We consider 10 films that contain titanium. Their work function and density of states near the Fermi level were calculated at the PBEsol level with VASP and are listed in the table. Prior to these calculations, the structures were relaxed with PBE.

| crystal | crystal structure | film | work function (eV) | DOS within 0.2 eV of the Fermi level (states/eV per atom) |
|---|---|---|---|---|
| ZrTiGe2(11-20) | P-6m2 | 4.0 Å | 4.16 | 1.061 |
| TiCu(101) | P4/nmm | 11.1 Å | 4.39 | 0.909 |
| TiNbP2(100) | Imm2 | 5.0 Å | 4.32 | 0.830 |
| Ti2Sb(001) | – | 12 Å, Sb at the surface | 4.22 | 1.058 |
| HfTiSi4(010) | Amm2 | 5.4 Å | 4.55 | 0.829 |
| HfTiSi2Ge2(110) | F222 | 6.5 Å | 4.63 | 0.474 |
| ZrTiSi2(010) | Pmc2_1 | 15.5 Å | 3.80 | 0.637 |
| Ti2AlPt2Si3(010) | – | 9 Å, Al at the surface | 4.57 | 0.618 |
| TiAl(110) | P4/mmm | 16.0 Å | 4.10 | 1.006 |
| TiNbCN(110) | P4/mmm | 4.4 Å | 3.13 | 0.414 |

For these crystals, knowing the work function says little about the density of states near the Fermi level.